For 10 crystals that contain germanium, SIESTA calculations at the PBEsol level give the densities of states near the Fermi level shown below. Structural relaxation used a different method, rev-vdW-DF2. Unlike the other columns, mean atomic mass is taken from the formula rather than calculated.

| crystal | DOS within 0.2 eV of the Fermi level (states/eV per atom) | mean atomic mass (u) |
|---|---|---|
| MnIn2GeTe5 (P3m1) | 0.39 | 111 |
| GaGe2SbTe5 (P3m1) | 0.29 | 108 |
| GaInGe2Te5 (P3m1) | 0.32 | 108 |
| GeSnPbC (R3m) | 0.20 | 103 |
| Ga2Ge2Te5 (P-3m1) | 0.37 | 103 |
| ScGaGe2Te5 (P3m1) | 0.40 | 100 |
| Ge2BiSbSe5 (P3m1) | 0.13 | 97 |
| HfGeSnC (R3m) | 0.38 | 95 |
| GaGe2BiSe5 (P3m1) | 0.28 | 91 |
| BeGeTeC (R3m) | 0.51 | 55 |

The density of states near the Fermi level is highest for BeGeTeC, at 0.51 states/eV per atom, and lowest for Ge2BiSbSe5, at 0.13 states/eV per atom. No clear link between density of states near the Fermi level and mean atomic mass appears here. Averaged over the 6 crystals that contain tellurium, the density of states near the Fermi level is 0.38 states/eV per atom. Over the remaining crystals it is 0.25 states/eV per atom.